Formation energy, maximum atomic spin moment, lattice parameter a and density across crystals of space group P-3m1 that contain tellurium

The table lists the formation energy, maximum atomic spin moment, lattice parameter a and density of 9 crystals of space group P-3m1 that contain tellurium, all calculated with rev-vdW-DF2 in VASP.

| crystal | formation energy (eV/atom) | max. spin moment of an atom (μB) | a (Å) | density (g/cm³) |
|---|---|---|---|---|
| TiPtTe2Se2 | -0.6895 | 0.273 | 3.823 | 7.57 |
| VTeSe | -0.5011 | 0.848 | 3.450 | 6.26 |
| VMoTe3Se | -0.3590 | 0.794 | 3.491 | 7.04 |
| CrTe2 | -0.1520 | 2.671 | 3.796 | 6.75 |
| V2Ge2Te5 | -0.0990 | 2.043 | 4.036 | 6.34 |
| FeTe2 | -0.0864 | 1.082 | 3.710 | 7.54 |
| Mn2Sb2Te5 | -0.0497 | 4.128 | 4.188 | 6.39 |
| ReMoTe4 | -0.0146 | 0.374 | 3.586 | 8.60 |
| ReWTe4 | 0.0890 | 0.610 | 3.584 | 9.53 |

Of all entries, Mn2Sb2Te5 has the largest maximum atomic spin moment, 4.128 μB, and TiPtTe2Se2 the smallest, 0.273 μB. The maximum atomic spin moment and the density tend to move in opposite directions. Where the maximum atomic spin moment is larger, the density is mostly lower. An exception appears between CrTe2 (maximum atomic spin moment 2.671 μB, density 6.75 g/cm³) and VTeSe (maximum atomic spin moment 0.848 μB, density 6.26 g/cm³). The maximum atomic spin moment is larger for CrTe2, but its density is higher.